We calculated the defect formation energy and maximum shift of a host atom of 9 point defects in crystals that contain oxygen with PBE, using the unnamed plane-wave code. The results are given in the table.

| crystal | crystal structure | defect | defect formation energy (eV) | max. shift of a host atom (Å) |
|---|---|---|---|---|
| Sr3Ti2O7 | I4/mmm | O vacancy (site 3 of 3), cell of 47 atoms | 4.9 | 0.24 |
| ZrTiPb2O6 | P4mm | O vacancy (next to 1 Ti), cell of 29 atoms | 4.7 | 0.78 |
| V2MnFeO7 | C2 | O vacancy (site 2 of 4), cell of 32 atoms | 4.3 | 0.42 |
| Ga3InO6 | Cm | O vacancy (site 1 of 6), cell of 29 atoms | 4.0 | 0.24 |
| Ca4BiPO | I4mm | P vacancy, cell of 34 atoms | 4.0 | 0.24 |
| MgZn4O5 | R3m | O vacancy (site 4 of 5), cell of 29 atoms | 3.7 | 0.25 |
| ZnO | zinc blende | Zn vacancy, cell of 31 atoms | 2.4 | 0.21 |
| La4Ti5Te3O24 | P1 | O vacancy (site 22 of 24), cell of 35 atoms | 2.0 | 0.65 |
| TaNbO5 | P2_1/m | Nb interstitial, cell of 29 atoms | 1.8 | 0.83 |

At 0.83 Å, the maximum shift of a host atom of the Nb interstitial in TaNbO5 is the largest in the set. The maximum shift of a host atom of the Zn vacancy in ZnO is the smallest, at 0.21 Å. We find no clear link between the defect formation energy and the maximum shift of a host atom here. The defects are neutral. Their energies are for atoms exchanged with the pure elements.